SIESTA was used to compute the band gap and formation energy of 11 crystals that contain oxygen with PW91. The table collects the results.

| crystal | band gap (eV) | formation energy (eV/atom) |
|---|---|---|
| CO2 (P6_222) | 5.9 | −0.60 |
| GeO2 (P3_121) | 2.9 | −1.45 |
| AlCuO2 (R3m) | 0.0 | −1.67 |
| MgZnO2 (C2) | 1.9 | −2.12 |
| SrCaSn2O6 (P4/mmm) | 0.6 | −2.13 |
| VWO5 (I4mm) | 0.0 | −2.23 |
| ScAuO2 (R-3m) | 1.7 | −2.36 |
| TiWO5 (I4mm) | 0.7 | −2.48 |
| ZrZnO3 (C2/m) | 3.4 | −2.65 |
| LiLuO2 (I4_1/amd) | 3.9 | −3.02 |
| ScAlO3 (R32) | 4.3 | −3.40 |

The formation energy and the band gap vary here without a clear connection. At the top for formation energy stands CO2, with −0.60 eV/atom. At the bottom stands ScAlO3, with −3.40 eV/atom.